The band gap, effective electron mass and effective hole mass of 17 crystals of three elements were calculated with PBE, using SIESTA 5.4.2, and are collected in the table. Before these calculations, the structures were relaxed with r2SCAN. Unlike the other columns, the mean atomic mass comes directly from the formula.

```
crystal      structure  band gap (eV)  mean atomic mass (u)  electron mass (mₑ)  hole mass (mₑ)
SrMoSe4         I4_1/a          0.370                  83.2               0.753             1.1
HfSnS4      I2_12_12_1          0.477                  70.9               0.284             1.1
InAg7O4           R-3m          0.598                  77.8               0.291             0.3
Sc4InN5           C2/m          0.709                  36.5               0.407             0.5
MnCd3Se4          Pmm2          0.818                  88.5               0.119             0.3
LiNbS3             R3c          0.850                  39.2               0.771             0.8
Zn5Te4Se           R3m          0.917                  91.6               0.104             0.2
ZrCoBi    half-Heusler          1.021                 119.7               1.675             1.2
Zn2TeSe             Pm          1.162                  84.3               0.095             0.2
MnCd3S4           Pmm2          1.224                  65.1               0.200             0.5
LuInO3            R-3c          1.501                  67.6               0.270             0.7
TiGe3O8           C2/m          1.617                  32.8               1.270             1.4
Zn4CdS5           P3m1          1.663                  53.4               0.200             0.6
Hf3Ge3N8            C2          1.774                  61.8               0.668             0.9
TaNbO5            Pmm2          1.909                  50.6               0.660             2.0
LuNbO4            Cmmm          2.183                  55.3               0.816             3.1
ScTaO4          I4_1/a          3.766                  48.3               1.647             1.7
```

- The effective hole mass and the effective electron mass tend to rise together.
- Compare Zn4CdS5 with InAg7O4: the effective hole mass is 0.6 mₑ and 0.3 mₑ respectively, so Zn4CdS5 has the larger effective hole mass, yet its effective electron mass is smaller (0.200 mₑ against 0.291 mₑ).
- Crystals that contain zinc (3 of them) have an average effective electron mass of 0.133 mₑ, and the others one of 0.702 mₑ.

Bear in mind that PBE usually gives band gaps below the measured values.